## Crystals of space group P-43m: calculated elastic constant C12, Young's modulus, mean nearest-neighbour distance and elastic constant C11

The elastic constant C12, Young's modulus, mean nearest-neighbour distance and elastic constant C11 of 7 crystals of space group P-43m have been calculated with LDA, using CP2K. The results are collected in the following table.

| crystal | C12 (GPa) | Young's modulus (GPa) | mean nearest-neighbour distance (Å) | C11 (GPa) |
|---|---|---|---|---|
| Zn4Te3Se | 47 | 71.11 | 2.5148 | 82.64 |
| Ge3Sn5 | 36 | 82.65 | 2.6391 | 84.98 |
| Si5Sn3 | 49 | 116.28 | 2.4437 | 119.16 |
| Si7Ge | 61 | 158.36 | 2.3399 | 160.15 |
| AlIn3N4 | 132 | 178.52 | 1.9936 | 210.07 |
| In3BN4 | 144 | 217.71 | 1.8198 | 258.91 |
| B4P3N | 94 | 440.09 | 1.7707 | 412.74 |

Of all entries, Ge3Sn5 has the largest mean nearest-neighbour distance, at 2.6391 Å, while B4P3N has the smallest, at 1.7707 Å. Where the mean nearest-neighbour distance is larger, the elastic constant C11 is mostly lower. This tendency is not followed by Ge3Sn5 and Zn4Te3Se. Although Ge3Sn5 has the larger mean nearest-neighbour distance (2.6391 Å, compared with 2.5148 Å for Zn4Te3Se), its elastic constant C11 of 84.98 GPa is higher than the 82.64 GPa of Zn4Te3Se.